Listed are 9 crystals that contain sodium with their density and band gap, as calculated by r2SCAN in GPAW.

| crystal | density (g/cm³) | band gap (eV) |
|---|---|---|
| NaPb3 (Cu3Au type) | 9.174 | 0.000 |
| NaCu2 (cubic Laves) | 5.418 | 0.000 |
| NaB (P6_3/mmc) | 1.866 | 0.000 |
| Na2Li (Cmcm) | 0.910 | 0.000 |
| NaCdSb (Pnma) | 5.311 | 0.439 |
| CsNaPdI2Br4 (I-4m2) | 4.424 | 0.574 |
| NaCuI2 (R-3m) | 5.011 | 1.895 |
| RbNaH2 (P4/mmm) | 2.144 | 2.504 |
| NaSbF4 (R-3m) | 4.305 | 4.063 |

No clear relation between the density and the band gap is found in this table.